**Calculated formation energy and lattice parameter a for crystals of space group Pm-3n**

The table below lists the formation energy and lattice parameter a of 16 crystals of space group Pm-3n, all calculated with LDA in VASP 6.6.1.

| crystal | formation energy (eV/atom) | a (Å) |
|---|---|---|
| MgO | −2.8948 | 5.53 |
| Zr3Au | −0.4177 | 5.41 |
| Ta3Sn | −0.0825 | 5.23 |
| Ta3Sb | −0.1407 | 5.21 |
| Nb3Au | −0.1286 | 5.16 |
| Ta3Au | −0.0794 | 5.15 |
| Nb3Al | −0.1776 | 5.13 |
| Nb3Ir | −0.3999 | 5.11 |
| Nb3Ge | −0.3200 | 5.10 |
| Mo3Sn | 0.0089 | 5.04 |
| AgMo3 | 0.3385 | 4.96 |
| PtMo3 | −0.1410 | 4.94 |
| AlMo3 | −0.2575 | 4.90 |
| NiMo3 | 0.0157 | 4.80 |
| V3Pd | −0.1539 | 4.71 |
| V3Ir | −0.5016 | 4.70 |

Within this table, knowing the lattice parameter a of a crystal does not help to predict its formation energy in any clear way. On average, the lattice parameter a is 5.24 Å for the 3 crystals that contain gold and 5.03 Å for the remaining ones. A quick scan shows that the lattice parameter a ranges from 4.70 Å for V3Ir up to 5.53 Å for MgO.